Computed with r2SCAN (VASP): maximum shift of a host atom, gap between filled and empty levels and outward shift of the neighbours for 10 point defects in crystals that contain scandium.

| crystal | crystal structure | defect | max. shift of a host atom (Å) | gap between filled and empty levels (eV) | mean outward shift of neighbours (Å) |
|---|---|---|---|---|---|
| YScAl2N4 | P2/m | Al-on-Y antisite, cell of 32 atoms | 0.17 | 1.4 | −0.16 |
| ScAlInN3 | P3m1 | In-on-Sc antisite, cell of 24 atoms | 0.05 | 2.3 | 0.04 |
| ScInO3 | R-3 | In-on-Sc antisite, cell of 40 atoms | 0.06 | 3.6 | 0.05 |
| Y2Sc2InN5 | R-3m | N vacancy (next to 6 Sc), cell of 29 atoms | 0.12 | 0.0 | 0.12 |
| Y2Sc3N5 | C2/m | N vacancy (next to 2 Sc and 4 Y), cell of 29 atoms | 0.11 | 0.0 | 0.07 |
| Sc5InN6 | P-3m1 | In-on-Sc antisite (site 3 of 3), cell of 36 atoms | 0.06 | 1.1 | 0.06 |
| Sc3AlN4 | P2/m | N vacancy (site 6 of 6), cell of 31 atoms | 0.07 | 0.0 | 0.06 |
| ScGaN2 | R-3m | Ga-on-Sc antisite, cell of 28 atoms | 0.06 | 2.2 | −0.05 |
| YScAlInN4 | P2/m | Y-on-Sc antisite, cell of 32 atoms | 0.08 | 1.9 | 0.07 |
| YScInN3 | P3m1 | In vacancy, cell of 23 atoms | 0.14 | 0.0 | 0.12 |

The outward shift of the neighbours averages 0.08 Å over the 6 crystals that contain indium and −0.02 Å over the rest. A larger outward shift of the neighbours usually goes with a smaller gap between filled and empty levels. The In-on-Sc antisite in ScInO3 and the Al-on-Y antisite in YScAl2N4 go against this: the In-on-Sc antisite in ScInO3 has the larger outward shift of the neighbours (0.05 Å vs −0.16 Å), yet its gap between filled and empty levels is larger (3.6 eV vs 1.4 eV).